Calculations were carried out with the unnamed code at the r2SCAN+D3(BJ)-ATM level for 9 crystals that contain oxygen. The shear modulus, bulk modulus and mean nearest-neighbour distance obtained are listed below.

```
crystal	structure	shear modulus (GPa)	bulk modulus (GPa)	mean nearest-neighbour distance (Å)
KBa4Bi3O	I4/mcm	17.83	26.6	2.907
SnO	P4/nmm	28.38	42.6	2.218
Mg3ZnSn2O8	R-3m	67.58	165.0	1.998
Mg2Zn3CdO6	P31m	39.31	135.2	1.974
HfSiGeSnO8	Imm2	109.35	233.0	1.856
HfSiO4	Cmmm	144.55	269.3	1.841
ZrSiO4	P-42_1m	109.58	241.4	1.828
TaPO4	Cmcm	95.30	160.4	1.625
NbPO4	Cmcm	89.75	149.1	1.624
```

A larger mean nearest-neighbour distance is, in most cases, accompanied by a lower shear modulus. A departure from this tendency is seen for HfSiO4 and NbPO4. Although the mean nearest-neighbour distance of HfSiO4 (1.841 Å) is larger than that of NbPO4 (1.624 Å), its shear modulus is higher, at 144.55 GPa against 89.75 GPa. Among the crystals listed, the mean nearest-neighbour distance is largest for KBa4Bi3O, at 2.907 Å, and smallest for NbPO4, at 1.624 Å.